Table of lattice parameter a, net spin moment per atom and degree of spin polarisation near the Fermi level for crystals of the Cu3Au type

Values of lattice parameter a, net spin moment per atom and degree of spin polarisation near the Fermi level for 9 crystals of the Cu3Au type follow. They were calculated with PBE in VASP.

| crystal | a (Å) | net moment per atom (μB) | degree of spin polarisation (%) |
|---|---|---|---|
| AlCo3 | 3.57 | 0.963 | 84.0 |
| Co3Ru | 3.58 | 0.900 | 6.0 |
| Fe3Ni | 3.59 | 2.067 | 59.4 |
| Co3Ag | 3.69 | 1.305 | 75.2 |
| Ni3Au | 3.70 | 0.405 | 77.6 |
| CrRh3 | 3.79 | 0.309 | 36.2 |
| Fe3Sb | 3.84 | 1.883 | 43.0 |
| Li3Fe | 3.94 | 0.615 | 70.1 |
| Tb3Al | 4.74 | 4.463 | 72.3 |

These entries show no clear dependence of the lattice parameter a on the degree of spin polarisation near the Fermi level. Tb3Al has the largest lattice parameter a (4.74 Å), AlCo3 the smallest lattice parameter a (3.57 Å).